# Calculated maximum zone-centre phonon frequency without LO shift, bulk modulus, minimum optical phonon frequency and shear modulus for crystals of four elements

The table lists the maximum zone-centre phonon frequency without LO shift, bulk modulus, minimum optical phonon frequency and shear modulus of 9 crystals of four elements, calculated with MACE-MPA-0 in MACE.

```
crystal	max. phonon at Γ, no LO shift (cm⁻¹)	bulk modulus (GPa)	min. optical phonon at Γ (cm⁻¹)	shear modulus (GPa)
TiCoCuPt (Pmmm)	265.5	201	138	93.2
HfNb2VN4 (Pmm2)	573.7	253	100	133.6
Ta2NiPtSi2 (P2_1/m)	395.4	257	90	105.4
Al3Ga3In2N8 (Pm)	755.9	158	84	86.9
Hf2TiVN4 (P2/m)	513.0	233	71	120.8
Li4Ru3MoP4 (Amm2)	424.9	67	69	31.1
Pt3RuSi2Ge2 (Pm)	354.2	179	59	65.8
GaIn2BiSb2 (Imm2)	184.8	40	36	16.6
Na2TiMoO6 (P4/mmm)	815.0	168	-215	93.4
```

Most crystals with a higher bulk modulus also have a higher shear modulus, with some exceptions. The trend does not always hold. TiCoCuPt has a higher bulk modulus than Na2TiMoO6 (201 GPa against 168 GPa), yet its shear modulus is lower: 93.2 GPa compared with 93.4 GPa. Any negative value among the phonon frequencies marks an imaginary mode, which indicates that the structure is not stable in this arrangement.